For each of 7 crystals of space group P-1 that contain oxygen, the table gives the lattice parameter b and lattice parameter a as calculated with LDA in SIESTA 5.4.2.

| crystal | b (Å) | a (Å) |
|---|---|---|
| HfSi2GeO8 | 5.1792 | 4.39 |
| Hf2SiGeO8 | 5.3384 | 4.57 |
| HfSiGePbO8 | 5.4738 | 4.66 |
| Zr2HfTiO8 | 5.6658 | 4.75 |
| Sn5PbO8 | 5.8860 | 4.83 |
| Zn3CdSe4O12 | 5.8568 | 5.11 |
| ZnSn3O4 | 5.9025 | 5.84 |

Where the lattice parameter b is larger, the lattice parameter a is mostly larger too. For Sn5PbO8 and Zn3CdSe4O12 the order is different: Sn5PbO8 has the larger lattice parameter b (5.8860 Å versus 5.8568 Å), while its lattice parameter a (4.83 Å) is smaller than that of Zn3CdSe4O12 (5.11 Å).

Averaged over the 3 crystals that contain germanium, the lattice parameter b is 5.3305 Å. The remaining crystals average 5.8278 Å. With lattice parameter b values of 5.8860 Å and 5.9025 Å, Sn5PbO8 and ZnSn3O4 are nearly matched, while their lattice parameter a values of 4.83 Å and 5.84 Å are not. The lattice parameter b of ZnSn3O4 is the largest in the table, at 5.9025 Å, and that of HfSi2GeO8 the smallest, at 5.1792 Å.